## Tungsten-doped crystals compared by change in volume per atom and distance to the site's neighbours

Calculated with PET-OMat-S+D3(BJ) in UPET, the change in volume per atom and distance to the site's neighbours of 13 tungsten-doped crystals are collected in the table below.

| crystal | crystal structure | defect | change in volume (%) | mean distance to neighbours (Å) |
|---|---|---|---|---|
| CdTe | zinc blende | W-doped, cell of 32 atoms | -0.63 | 2.68 |
| Zr4Ru2N | Fd-3m | W-doped, cell of 28 atoms | -0.94 | 2.59 |
| Mo2Se3S | P3m1 | W-doped, cell of 24 atoms | 0.10 | 2.52 |
| Ge | diamond | W-doped, cell of 54 atoms | 0.25 | 2.47 |
| ZrO2 | P2_1/c | W-doped, cell of 24 atoms | 0.46 | 2.15 |
| In2O3 | R-3c | W-doped, cell of 30 atoms | 0.05 | 2.14 |
| NbInO4 | P2/c | W-doped, cell of 24 atoms | 0.03 | 2.01 |
| K2NbBiO6 | Fm-3m | W-doped, cell of 40 atoms | -0.24 | 1.98 |
| Li2TaNbO6 | R3 | W-doped, cell of 40 atoms | -1.02 | 1.96 |
| LiNbO3 | R3c | W-doped, cell of 40 atoms | -1.04 | 1.96 |
| YNbO4 | P2/c | W-doped, cell of 24 atoms | 0.12 | 1.95 |
| Li2TaPO6 | R3 | W-doped, cell of 40 atoms | 4.48 | 1.95 |
| CaMoO4 | I4_1/a | W-doped, cell of 48 atoms | 0.16 | 1.83 |

- The largest distance to the site's neighbours in the table belongs to W-doped CdTe (2.68 Å), the smallest to W-doped CaMoO4 (1.83 Å).
- In this set, knowing the change in volume per atom of a crystal says little about its distance to the site's neighbours.
- The 9 crystals that contain oxygen have a mean distance to the site's neighbours of 1.99 Å. The others average 2.56 Å.